We calculated the electron affinity, ionisation energy, surface energy and band gap of 9 films that contain oxygen. The method was PBEsol. The program was VASP. The results are collected in the table below.

```
crystal	crystal structure	film	electron affinity (eV)	ionisation energy (eV)	surface energy (J/m²)	band gap (eV)
WPbO4(001)	I4_1/a	11.9 Å	4.2	7.082	0.3	2.92
TaInO4(010)	P2/c	5.8 Å	4.3	7.183	0.9	2.84
GaPO4(100)	I-4	4.9 Å	5.2	8.234	0.9	3.03
SrBiSbO6(11-20)	P312	5.4 Å	5.3	6.586	1.0	1.32
Ta2ZnO6(100)	P4_2/mnm	7.1 Å	4.4	7.456	1.0	3.08
LaLuO3(001)	Pnma	5.8 Å	2.3	5.343	1.2	3.07
SiGeO4(100)	Cmmm	12.1 Å	5.3	8.052	1.3	2.78
Ti2N2O(010)	Cc	5.1 Å	4.2	5.955	1.4	1.73
NaSc2AgO4(010)	C2/m	4.8 Å	2.3	3.885	1.4	1.60
```

The electron affinity and the ionisation energy tend to move together. Where the electron affinity is larger, the ionisation energy is usually higher too. A few crystals may not follow this. The trend has exceptions, and SrBiSbO6(11-20) and Ta2ZnO6(100) are one example. SrBiSbO6(11-20) has a larger electron affinity than Ta2ZnO6(100) (5.3 eV versus 4.4 eV). Still, the ionisation energy of SrBiSbO6(11-20) is lower (6.586 eV versus 7.456 eV).